## Results for crystals with the rock-salt structure: Young's modulus and density

For 8 crystals with the rock-salt structure, the Young's modulus and density were calculated with HSE06. The calculations were performed with the unnamed plane-wave code, and the results are collected in the table.

```
crystal	Young's modulus (GPa)	density (g/cm³)
BaS	65	4.3
LaS	110	5.7
YS	116	4.8
ZnS	133	4.9
CeS	137	6.6
TaAs	164	12.0
TaN	353	15.4
HfN	430	13.8
```

The Young's moduli and densities in the table are broadly correlated: crystals with a higher Young's modulus mostly show a higher density. This trend is not followed by YS and LaS. For YS, the Young's modulus is 116 GPa and the density is 4.8 g/cm³, while for LaS they are 110 GPa and 5.7 g/cm³. Thus the Young's modulus of YS is higher, but its density is lower. The density ranges from 4.3 g/cm³ for BaS to 15.4 g/cm³ for TaN.